Calculated maximum atomic spin moment and work function for sheets that contain oxygen

For 8 sheets that contain oxygen, the maximum atomic spin moment and work function were calculated with PBE using VASP. The values are given below.

```
crystal    max. spin moment of an atom (μB)  work function (eV)
V3CrBr4O4                               3.0                 5.1
CrReO6                                  0.2                 6.6
CdNi3O4                                 1.1                 4.5
VBrO                                    1.9                 5.0
V3CrCl4O4                               2.9                 5.4
VClO                                    1.9                 5.3
CdNiO2                                  1.2                 4.6
VCrBr2O2                                2.9                 5.2
```

Of all entries, CrReO6 has the largest work function, at 6.6 eV, while CdNi3O4 has the smallest work function, at 4.5 eV. When maximum atomic spin moment is compared with work function, no clear pattern is found for these crystals.